**Density and mean nearest-neighbour distance of crystals that contain copper**

The following table gives the density and mean nearest-neighbour distance of 9 crystals that contain copper, as calculated with CHGNet 0.3.0 in the chgnet package.

<table>
<tr><th>crystal</th><th>density (g/cm³)</th><th>mean nearest-neighbour distance (Å)</th></tr>
<tr><td>CaCuO2 (P4/mmm)</td><td>4.7</td><td>2.0811</td></tr>
<tr><td>Al8CoCuRh2 (Cmmm)</td><td>4.7</td><td>2.4756</td></tr>
<tr><td>SrCu2As2 (P-3m1)</td><td>5.7</td><td>2.5866</td></tr>
<tr><td>TlCuSe2 (I-42d)</td><td>6.7</td><td>2.5025</td></tr>
<tr><td>GaNiCuPd (F-43m)</td><td>9.5</td><td>2.5676</td></tr>
<tr><td>Cu3Ru2 (R-3m)</td><td>10.1</td><td>2.5851</td></tr>
<tr><td>CuPd (CsCl type)</td><td>10.3</td><td>2.6104</td></tr>
<tr><td>CuAu (P4/mmm)</td><td>14.5</td><td>2.7106</td></tr>
<tr><td>CuAu (Pmma)</td><td>14.5</td><td>2.6819</td></tr>
</table>

The density and the mean nearest-neighbour distance tended to rise together: where the density was higher, the mean nearest-neighbour distance was usually larger as well. A comparison of GaNiCuPd and SrCu2As2 gave a contrary result: GaNiCuPd had a higher density (9.5 g/cm³, against 5.7 g/cm³ for SrCu2As2), but its mean nearest-neighbour distance was smaller (2.5676 Å, against 2.5866 Å).